For each of 11 point defects in crystals that contain nitrogen, the table gives defect formation energy and maximum atomic spin moment. Values are results of PBEsol calculations carried out with VASP.

```
crystal	crystal structure	defect	defect formation energy (eV)	max. spin moment of an atom (μB)
La3Al3N2O6	Cm	La vacancy (next to 1 N and 3 O), cell of 27 atoms	10.18	0.93
Ge3Sn3N8	Pm	Sn vacancy (site 1 of 3), cell of 27 atoms	8.35	0.59
YAl2InN4	P3m1	Y vacancy, +3% biaxial strain in the (0001) plane, cell of 31 atoms	9.28	0.51
AlIn5N6	P3m1	In vacancy (site 1 of 5), cell of 35 atoms	6.57	0.49
Al2In5N7	C2	Al vacancy, cell of 27 atoms	9.50	0.46
Hf2N2O	I4/mmm	N interstitial, cell of 26 atoms	2.68	0.37
Sr2BBrN2	R-3m	Sr vacancy, cell of 23 atoms	6.62	0.31
Mg4HfN4	P-43m	N interstitial, cell of 37 atoms	1.62	0.30
Si2GeN4	Cc	N interstitial, cell of 29 atoms	3.87	0.30
AlN	wurtzite	H interstitial, cell of 37 atoms	2.69	0.26
MgSiN2	I-42d	Mg-on-Si antisite, cell of 32 atoms	6.11	0.23
```

At the upper end of the defect formation energy range is the La vacancy in La3Al3N2O6 with 10.18 eV. At the lower end is the N interstitial in Mg4HfN4 with 1.62 eV. A larger maximum atomic spin moment mostly goes with a higher defect formation energy in this set. A counterexample is the N interstitial in Hf2N2O against the Mg-on-Si antisite in MgSiN2: its maximum atomic spin moment is larger (0.37 μB against 0.23 μB), but its defect formation energy of 2.68 eV is lower than the 6.11 eV of the Mg-on-Si antisite in MgSiN2. For the 3 crystals in the table that contain indium, the defect formation energy averages 8.45 eV. The remaining crystals average 5.26 eV.

Only neutral defects are considered. Atoms are exchanged with the pure elements.